Calculated electron affinity, band gap and mean nearest-neighbour distance for films that contain strontium

I calculated the electron affinity, band gap and mean nearest-neighbour distance of 10 films that contain strontium with r2SCAN, using the unnamed code, and collected the results in the following table.

| crystal | crystal structure | film | electron affinity (eV) | band gap (eV) | mean nearest-neighbour distance (Å) |
|---|---|---|---|---|---|
| SrCaSb(100) | I4/mmm | 9.7 Å | 2.5 | 0.2 | 3.24 |
| SrTa2O6(11-20) | P-31m | 10.6 Å | 3.3 | 4.7 | 1.97 |
| SrCaCu2P2(11-20) | P-3m1 | 4.0 Å | 2.4 | 1.1 | 2.42 |
| SrTiO3(100) | I4/mcm | 8.3 Å | 3.6 | 2.8 | 2.00 |
| Sr2GaSbO6(100) | I4/m | 8.3 Å | 4.5 | 1.7 | 2.02 |
| SrSnS2(010) | P2_1/c | 11.7 Å | 2.1 | 2.0 | 2.68 |
| Sr2TaGaO6(100) | I4/m | 11.1 Å | 2.3 | 3.8 | 2.03 |
| SrN6(010) | Fddd | 11.5 Å | 1.9 | 3.9 | 1.38 |
| SrZn2CdO4(110) | – | 9 Å, Sr at the surface | 2.2 | 0.4 | 2.15 |
| Sr2MgB2O6(100) | C2/m | 11.8 Å | 0.7 | 3.9 | 1.66 |

Of all the crystals in the table, Sr2GaSbO6(100) had the largest electron affinity (4.5 eV), and Sr2MgB2O6(100) had the smallest electron affinity (0.7 eV). No clear relation between band gap and electron affinity could be seen in this table.